For this report I calculated the mean nearest-neighbour distances of 11 crystals that contain fluorine with PET-OMat-S, using UPET 0.3.1, and the results are collected in the table. The column with the mean atomic mass only depends on the formula, so it is not a calculated result.

```
crystal             structure  mean atomic mass (u)  mean nearest-neighbour distance (Å)
Na2VF6                  P-3m1                 23.43                                 2.00
MgCoF4                   Cmmm                 26.54                                 2.03
Rb3NaMg4F12             Im-3m                 30.23                                 2.21
Rb2InCuF6               Fm-3m                 46.33                                 2.34
CaF2                     Pnma                 26.02                                 2.34
CaHF                   P4_222                 20.03                                 2.37
K2TlAgF6                Fm-3m                 50.44                                 2.43
CsCdF3       cubic perovskite                 60.46                                 2.47
MnClF            half-Heusler                 36.46                                 2.54
BaAlGeF                P4/nmm                 63.98                                 2.65
SnAsF            half-Heusler                 70.88                                 2.69
```

As far as I can see, the mean nearest-neighbour distance tends to be larger where the mean atomic mass is higher, with some exceptions. I noticed at least one case that does not fit. With 26.54 u, the mean atomic mass of MgCoF4 is higher than the 20.03 u of CaHF, but the mean nearest-neighbour distance of MgCoF4 is smaller, at 2.03 Å against 2.37 Å. The mean nearest-neighbour distance ranges from 2.00 Å for Na2VF6 to 2.69 Å for SnAsF.

Calculations of this kind say nothing about whether all of these crystals can be made, and a few of them have only been described on paper.